This table collects calculated density, formation energy and lattice parameter a for 10 crystals of space group P-62m that contain nitrogen. The calculations used PBEsol and were carried out in VASP 6.6.1.

| crystal | density (g/cm³) | formation energy (eV/atom) | a (Å) |
|---|---|---|---|
| Hf2NbMo3N6 | 10.783 | -1.0825 | 5.057 |
| TaNb2N3 | 10.687 | -1.2553 | 5.138 |
| TaNb5N6 | 9.677 | -1.3512 | 5.119 |
| HfNb2Mo3N6 | 9.791 | -1.0112 | 5.036 |
| Hf3S3N2 | 8.885 | -0.7997 | 6.720 |
| Ca2H3NO6 | 2.808 | -1.6745 | 6.305 |
| Ba2H3NO6 | 4.165 | -1.6587 | 6.891 |
| Y3Te3N | 5.795 | -1.4332 | 7.402 |
| Sr2H3NO6 | 3.625 | -1.6783 | 6.573 |
| TiTaWN3 | 11.860 | -1.2102 | 5.106 |

The largest and smallest values of lattice parameter a are found for Y3Te3N (7.402 Å) and HfNb2Mo3N6 (5.036 Å) respectively. The density mostly decreases as the lattice parameter a increases, with some exceptions. One exception is Y3Te3N compared with Ca2H3NO6. Its lattice parameter a of 7.402 Å exceeds the 6.305 Å of Ca2H3NO6, while its density of 5.795 g/cm³ is higher than the 2.808 g/cm³ of Ca2H3NO6.